### Crystals with the Heusler structure: computed Fermi velocity and lattice parameter a

Below are the Fermi velocity and lattice parameter a of 11 crystals with the Heusler structure. These were computed, not measured. We used r2SCAN as run in VASP 6.6.1.

```
crystal  mean Fermi velocity (×10⁵ m/s)  a (Å)
SrTlHg2                           8.719  7.648
LiSmHg2                           1.812  7.288
Li2MgPb                           8.849  6.753
ScInAu2                           7.640  6.745
ScGaPt2                           7.568  6.370
ZrAlCu2                           7.707  6.204
LiPd2Ge                           7.663  6.028
TiCo2Hg                           2.830  6.017
Al2NiMo                           4.116  5.990
ZnCu2Ge                           8.867  5.982
NbAlCo2                           4.509  5.930
```

Lattice parameter a and Fermi velocity showed no clear relation in this table. The mean Fermi velocity was 4.454 ×10⁵ m/s for the 3 crystals that contain mercury. It was 7.115 ×10⁵ m/s for all other crystals.